The table lists volume per atom, formation energy and density for 10 crystals that contain molybdenum, calculated with SOGGA in VASP. The mean atomic mass column comes from the formula, not from the calculations.

```
crystal           volume per atom (Å³)  formation energy (eV/atom)  mean atomic mass (u)  density (g/cm³)
Ta3MoC4 (Pmmm)                  10.708                      −0.479                    86           13.314
ZrMo2CN2 (Imm2)                 10.739                      −0.706                    54            8.328
Mo3B2 (P4/mbm)                  11.137                      −0.466                    62            9.229
TaMoC2 (P-6)                    11.232                       0.003                    75           11.122
NbCo6Mo (P4/mmm)                11.367                      −0.081                    68            9.905
NbCu6Mo (P4/mmm)                12.574                       0.212                    71            9.412
Rh2WMo (P4/mmm)                 14.252                      −0.195                   121           14.145
Pd5Pt3Mo4 (C2)                  14.502                      −0.261                   125           14.324
BaMo2O6 (P-31m)                 14.945                      −2.235                    47            5.250
BaWMoO6 (P312)                  15.106                      −2.275                    57            6.267
```

Here volume per atom says little about formation energy. Volume per atom is largest for BaWMoO6 (15.106 Å³) and smallest for Ta3MoC4 (10.708 Å³). Volume per atom averages 10.893 Å³ over the 3 crystals that contain carbon and 13.412 Å³ over the remaining ones.